This data set lists the defect formation energy, maximum shift of a host atom, gap between filled and empty levels and maximum atomic spin moment of 8 point defects in crystals that contain nitrogen, all calculated with PBEsol in Quantum ESPRESSO.

| crystal | crystal structure | defect | defect formation energy (eV) | max. shift of a host atom (Å) | gap between filled and empty levels (eV) | max. spin moment of an atom (μB) |
|---|---|---|---|---|---|---|
| GaN | zinc blende | N interstitial, cell of 33 atoms | 6.0 | 0.65 | 0.00 | 0.204 |
| ScN | zinc blende | N vacancy, cell of 31 atoms | 4.2 | 0.07 | 0.00 | 0.023 |
| Si3Ge3N8 | C2 | Si vacancy (site 2 of 2), cell of 27 atoms | 10.5 | 0.22 | 0.00 | 0.432 |
| LiH2N | I-4 | Li vacancy (4-fold site), cell of 31 atoms | 3.7 | 0.42 | 0.00 | 0.057 |
| Si5GeN8 | Pm | N vacancy (site 1 of 8), cell of 27 atoms | 4.5 | 0.44 | 0.08 | 0.064 |
| InAlN2 | Cm | In vacancy, +1% biaxial strain in the (10-10) plane, cell of 31 atoms | 6.0 | 0.27 | 0.09 | 0.458 |
| Ge3N4 | P6_3/m | N interstitial, cell of 29 atoms | 4.5 | 0.81 | 0.32 | 0.212 |
| GaAl3N4 | P-43m | Al vacancy, cell of 31 atoms | 9.5 | 0.21 | 0.50 | 0.445 |

Of all crystals in the table, the Si vacancy in Si3Ge3N8 has the highest defect formation energy (10.5 eV) and the Li vacancy in LiH2N the lowest (3.7 eV). There is a tendency, with some exceptions, for the maximum atomic spin moment to be larger in crystals where the defect formation energy is higher. The Si vacancy in Si3Ge3N8 and the In vacancy in InAlN2 go against this tendency. The defect formation energy of the Si vacancy in Si3Ge3N8 (10.5 eV) is higher than that of the In vacancy in InAlN2 (6.0 eV), yet its maximum atomic spin moment (0.432 μB) is smaller than the maximum atomic spin moment of the In vacancy in InAlN2 (0.458 μB).